### Table of elastic constant C44 and volume per atom for crystals of space group P4/mmm

Calculations with PBEsol in the unnamed code were carried out for 14 crystals of space group P4/mmm, and the resulting elastic constant C44 and volume per atom are tabulated below.

| crystal | C44 (GPa) | volume per atom (Å³) |
|---|---|---|
| MgTiCo6C2 | 87.7 | 10.262 |
| TiNbC2 | 190.8 | 10.497 |
| TaVW2 | 73.4 | 15.419 |
| NbAl5Rh4 | 124.8 | 13.775 |
| Ba2CrHgS4 | 1.7 | 28.149 |
| TaCo2Cu | 154.2 | 11.928 |
| Y3Zn2Cu | 39.6 | 21.204 |
| Ti2CuMo | 37.0 | 14.706 |
| TiAlC2 | 85.9 | 9.825 |
| Fe6AuPt | 106.0 | 12.609 |
| Y3Zn2Au | 43.4 | 21.945 |
| HfTa3C4 | 182.8 | 11.214 |
| MgNbPt2 | 118.9 | 15.623 |
| Y3Zn2Ag | 41.3 | 22.145 |

Where the elastic constant C44 is higher, the volume per atom is usually smaller. This does not hold for NbAl5Rh4 and TiAlC2. The elastic constant C44 of NbAl5Rh4 is higher, 124.8 GPa against 85.9 GPa, while its volume per atom is larger, 13.775 Å³ against 9.825 Å³. For Y3Zn2Cu 39.6 GPa, Y3Zn2Ag 41.3 GPa, Y3Zn2Au 43.4 GPa, differing only in one element taken down a group, each step raises the elastic constant C44.